# Calculated mean nearest-neighbour distance and minimum optical phonon frequency of crystals of the Cu3Au type

This table collects the mean nearest-neighbour distance and minimum optical phonon frequency of 16 crystals of the Cu3Au type. Each value was calculated in CP2K with LDA.

| crystal | mean nearest-neighbour distance (Å) | min. optical phonon at Γ (cm⁻¹) |
|---|---|---|
| YPb3 | 3.3436 | 69 |
| LaSn3 | 3.3305 | 51 |
| HgSb3 | 3.3142 | −64 |
| YSn3 | 3.2508 | 72 |
| YIn3 | 3.1906 | 94 |
| YAl3 | 2.9527 | 179 |
| Ag3Hg | 2.8965 | 93 |
| Ti3Hg | 2.8557 | 144 |
| ScAl3 | 2.8432 | 243 |
| ZrZn3 | 2.8012 | 106 |
| Ni3Sb | 2.5854 | 146 |
| ZrNi3 | 2.5847 | 159 |
| Ni3Ge | 2.4649 | 168 |
| MnNi3 | 2.4534 | 224 |
| Ni3Si | 2.4236 | 212 |
| Ni3P | 2.4172 | 142 |

- The mean nearest-neighbour distance and the minimum optical phonon frequency tend to move in opposite directions: where the mean nearest-neighbour distance is larger, the minimum optical phonon frequency is mostly lower.
- One counterexample is ScAl3, whose mean nearest-neighbour distance of 2.8432 Å is larger than that of Ni3P (2.4172 Å). Its minimum optical phonon frequency of 243 cm⁻¹ is nevertheless higher than the 142 cm⁻¹ found for Ni3P.
- Another counterexample is given by YAl3 and ZrZn3. With 2.9527 Å, the mean nearest-neighbour distance of YAl3 is larger than the 2.8012 Å of ZrZn3, whereas the minimum optical phonon frequency of YAl3, 179 cm⁻¹, is higher than that of ZrZn3, 106 cm⁻¹.
- The minimum optical phonon frequency of YPb3 is 69 cm⁻¹ and that of HgSb3 is −64 cm⁻¹, a clear difference, even though their mean nearest-neighbour distance is nearly equal at 3.3436 Å and 3.3142 Å.
- With 3.3436 Å, the mean nearest-neighbour distance of YPb3 is the largest in the table. That of Ni3P, 2.4172 Å, is the smallest.

Following common practice, the table gives imaginary phonon frequencies as negative numbers, and their presence means the structure is not stable in this form.